Crystals of space group P3m1 and their computed formation energy, mean nearest-neighbour distance and density

We calculated formation energy, mean nearest-neighbour distance and density for 12 crystals of space group P3m1. The method was PET-OMat-S, and the program was UPET 0.3.1.

| crystal | formation energy (eV/atom) | mean nearest-neighbour distance (Å) | density (g/cm³) |
|---|---|---|---|
| Li3Au5 | -0.23 | 2.7364 | 12.238 |
| Cd8Te3SeS4 | -0.54 | 2.6336 | 5.108 |
| Mg5HgTeSe5 | -1.00 | 2.6266 | 4.062 |
| Cd6TeSeS4 | -0.59 | 2.6021 | 4.929 |
| Cd4Hg2SeS5 | -0.46 | 2.5852 | 5.582 |
| MgCd4Hg3Se4S4 | -0.54 | 2.5844 | 5.649 |
| MgCd5S6 | -0.78 | 2.5429 | 4.200 |
| Al2SbP | -0.30 | 2.4720 | 3.398 |
| Li4SeS3 | -0.93 | 2.4231 | 2.457 |
| VCoRuSi6 | -0.27 | 2.3762 | 4.875 |
| ScInPN | -0.67 | 2.2810 | 4.292 |
| CoNiPI | 0.01 | 2.2295 | 5.660 |

As a tendency, a higher density goes with a higher formation energy. The tendency does not hold for Cd6TeSeS4 and Al2SbP. Cd6TeSeS4 has a higher density (4.929 g/cm³ vs. 3.398 g/cm³). Its formation energy is nonetheless lower (-0.59 eV/atom vs. -0.30 eV/atom). A further exception is MgCd4Hg3Se4S4 compared with VCoRuSi6. The density of MgCd4Hg3Se4S4 is higher: 5.649 g/cm³ versus 4.875 g/cm³. Its formation energy is still lower: -0.54 eV/atom versus -0.27 eV/atom. A similar density does not mean a similar formation energy. Cd4Hg2SeS5 and CoNiPI have 5.582 g/cm³ and 5.660 g/cm³, but -0.46 eV/atom and 0.01 eV/atom. Of all entries, Li3Au5 has the highest density (12.238 g/cm³). Li4SeS3 has the lowest (2.457 g/cm³). The calculations say nothing about whether each crystal can be made. Some are only known on paper.